### Computed values of distance to the site's neighbours and change in volume per atom, point defects in crystals that contain oxygen

This table holds the calculated distance to the site's neighbours and change in volume per atom of 12 point defects in crystals that contain oxygen. The calculations were done in MACE at the MACE-MPA-0 level.

```
crystal,crystal structure,defect,mean distance to neighbours (Å),change in volume (%)
Ba2ZrSnO6,Fm-3m,"Sb-doped, cell of 40 atoms",2.037,-0.155
Au2O3,Fdd2,16.7% N,1.989,1.022
Mg2TiGeO6,R3,"Cu-doped, cell of 40 atoms",2.129,0.068
ZrO2,P4_2/nmc,"Nb-doped, cell of 24 atoms",1.928,-1.519
Si2GeO6,C2,4.17% H,1.679,-0.656
SiO2,P6_322,"Se-doped, cell of 36 atoms",1.901,0.597
Si3GeO8,P-4,"As-doped, cell of 24 atoms",2.332,5.211
TiO2,Pnnm,"12.5% H, −1.5% biaxial strain in the (100) plane",2.089,1.391
BaZrO3,P4/mmm,"16.7% Cl, +1.5% biaxial strain in the (001) plane",2.406,2.728
ScTaO4,Cmmm,"N-doped, −3% biaxial strain in the (100) plane, cell of 24 atoms",1.971,0.510
Al2O3,R-3c,"Li-doped, cell of 40 atoms",2.095,1.363
AlFeBi2O6,R3,"Ge-doped, cell of 40 atoms",1.951,0.620
```

BaZrO3 with 16.7% Cl has the largest distance to the site's neighbours of all entries (2.406 Å), while Si2GeO6 with 4.17% H has the smallest (1.679 Å). On the whole, a larger change in volume per atom tends to come with a larger distance to the site's neighbours. An exception: Au2O3 with 16.7% N has a change in volume per atom of 1.022 % and Cu-doped Mg2TiGeO6 one of 0.068 %, so the change in volume per atom of Au2O3 with 16.7% N is larger. Even so, the distance to the site's neighbours of Au2O3 with 16.7% N (1.989 Å) is smaller than that of Cu-doped Mg2TiGeO6 (2.129 Å).